This table summarizes density and volume per atom of 10 crystals of space group P6_3/mmc that contain bismuth, as computed at the PET-OMAD-S level with UPET 0.3.1. The formula alone determines the mean atomic mass listed in the table.

```
crystal   mean atomic mass (u)  density (g/cm³)  volume per atom (Å³)
Au2Bi                   200.97             15.9                  20.9
Pb2Bi                   207.79             11.3                  30.4
Cd2Bi                   144.60              9.6                  25.0
In2Bi                   146.21              8.7                  27.9
Ti3Bi                    88.15              8.1                  18.0
BaAgBi                  151.39              7.8                  32.1
BaLiBi                  117.75              6.1                  32.3
SrAl2Bi2                111.91              5.9                  31.5
Na3Bi                    69.49              3.8                  30.6
K3Bi                     81.57              3.1                  44.0
```

In general, volume per atom falls as density rises in this set. Compared with Ti3Bi, Pb2Bi has a higher density (11.3 g/cm³ versus 8.1 g/cm³) and yet a larger volume per atom (30.4 Å³ versus 18.0 Å³). Although Pb2Bi has the larger volume per atom, it is the denser of the two. The reason is its higher mean atomic mass, 207.79 u against 88.15 u for Ti3Bi, since density equals mean atomic mass over volume per atom.